### Results for crystals of three elements: transverse speed of sound, shear modulus, Fermi velocity and maximum zone-centre phonon frequency without LO shift

The following 8 crystals of three elements were calculated with PBEsol. The program was VASP. The table shows their transverse speed of sound, shear modulus, Fermi velocity and maximum zone-centre phonon frequency without LO shift.

| crystal | transverse speed of sound (km/s) | shear modulus (GPa) | mean Fermi velocity (×10⁵ m/s) | max. phonon at Γ, no LO shift (cm⁻¹) |
|---|---|---|---|---|
| ZnCoTe2 (P-3m1) | 1.974 | 31 | 4.5 | 202.68 |
| Ga2IrRu (Heusler) | 2.822 | 106 | 7.3 | 221.16 |
| TiCoSb (half-Heusler) | 3.257 | 82 | 1.2 | 264.00 |
| Sc2AsO (R-3m) | 3.671 | 67 | 4.3 | 346.79 |
| TiMoN2 (P4/mmm) | 4.276 | 136 | 5.6 | 524.00 |
| ZrNbC (R3m) | 2.452 | 43 | 3.8 | 623.67 |
| Zr2CN (R-3m) | 5.077 | 181 | 8.2 | 631.90 |
| ScBN2 (P4/mmm) | 5.907 | 133 | 4.8 | 719.80 |

Crystals with a higher transverse speed of sound tend to have a higher maximum zone-centre phonon frequency without LO shift as well. The rule is not strict. TiCoSb is an exception. Its transverse speed of sound is higher than that of ZrNbC (3.257 km/s against 2.452 km/s). Yet its maximum zone-centre phonon frequency without LO shift, 264.00 cm⁻¹, is lower than that of ZrNbC, 623.67 cm⁻¹. Consider the 3 crystals that contain nitrogen. Their mean maximum zone-centre phonon frequency without LO shift is 625.23 cm⁻¹. The remaining crystals average 331.66 cm⁻¹.